This table covers 6 crystals that contain boron. Their density of states near the Fermi level and Fermi velocity were calculated in SIESTA 5.4.2 at the WC level. Structural relaxation was done separately, with PBE. Unlike the other columns, the mean atomic mass follows directly from the formula.

| crystal | mean atomic mass (u) | DOS within 0.2 eV of the Fermi level (states/eV per atom) | mean Fermi velocity (×10⁵ m/s) |
|---|---|---|---|
| VB (Cmcm) | 30.9 | 0.3 | 3.9 |
| ZrNbSiB (R3m) | 55.8 | 0.4 | 3.8 |
| VGe2B (R3m) | 51.8 | 0.7 | 3.1 |
| AlBSbAs (R3m) | 58.6 | 0.2 | 3.9 |
| CrB (Cmcm) | 31.4 | 0.7 | 3.4 |
| FeNiB2 (Amm2) | 34.0 | 0.4 | 3.5 |

Crystals with a higher density of states near the Fermi level tend to have a lower Fermi velocity.